## Band gap, density and lattice parameter b of crystals of space group Pm that contain nitrogen

This table holds calculated values of band gap, density and lattice parameter b for 8 crystals of space group Pm that contain nitrogen. The calculations used LDA and were run in CP2K 2026.2.

| crystal | band gap (eV) | density (g/cm³) | b (Å) |
|---|---|---|---|
| Ga3InN4 | 1.0 | 6.48 | 3.2440 |
| MgGaInSnN4 | 0.7 | 5.96 | 3.3363 |
| In6As4PN | 0.0 | 5.79 | 4.1119 |
| Ga6As4PN | 0.0 | 5.38 | 3.8203 |
| Y2Sc6AlInN10 | 0.2 | 5.33 | 3.1938 |
| Al2Ga2AsN3 | 0.0 | 4.93 | 3.3191 |
| GaAl3N4 | 3.8 | 4.12 | 3.1012 |
| Al6As4PN | 0.0 | 3.61 | 3.7995 |

We find no clear link between the band gap and the density for this set of crystals. Each step in Al6As4PN 3.61 g/cm³, Ga6As4PN 5.38 g/cm³, In6As4PN 5.79 g/cm³ takes one element one period further down its group, and each step raises the density.